# Calculated values for point defects in crystals that contain tellurium, distance to the site's neighbours, maximum atomic spin moment and change in volume per atom

For 8 point defects in crystals that contain tellurium we calculated the distance to the site's neighbours, maximum atomic spin moment and change in volume per atom with rVV10, using the unnamed code. The results are collected in the table below.

| crystal | crystal structure | defect | mean distance to neighbours (Å) | max. spin moment of an atom (μB) | change in volume (%) |
|---|---|---|---|---|---|
| Sb2Te2Se | R-3m | Mn-doped, cell of 35 atoms | 2.7814 | 3.83 | -1.6 |
| Sb2Te3 | R-3m | Re-doped, cell of 35 atoms | 2.7773 | 1.08 | -1.5 |
| TiMoTe4 | P-6m2 | 11.1% V | 2.7610 | 1.22 | -0.5 |
| Hf5Te3Se7 | P3m1 | V-doped, cell of 45 atoms | 2.7109 | 1.64 | -1.1 |
| MoTe2 | P6_3/mmc | Mn-doped, cell of 24 atoms | 2.6765 | 1.97 | -0.1 |
| VReMo2Te8 | Pmm2 | 6.25% Br | 2.6699 | 0.77 | 0.2 |
| W4Te3Se5 | Pm | Fe-doped, cell of 24 atoms | 2.5754 | 2.03 | -0.2 |
| TiVP2Te6 | C2 | 16.7% Se | 2.3874 | 1.87 | 1.0 |

The largest distance to the site's neighbours in the table belongs to Mn-doped Sb2Te2Se, and the smallest distance to the site's neighbours belongs to TiVP2Te6 with 16.7% Se. The table shows an inverse tendency between change in volume per atom and distance to the site's neighbours. A larger change in volume per atom mostly comes with a smaller distance to the site's neighbours. A counterexample: TiMoTe4 with 11.1% V (change in volume per atom -0.5 %, distance to the site's neighbours 2.7610 Å) and V-doped Hf5Te3Se7 (change in volume per atom -1.1 %, distance to the site's neighbours 2.7109 Å). The change in volume per atom of TiMoTe4 with 11.1% V is larger, yet its distance to the site's neighbours is larger.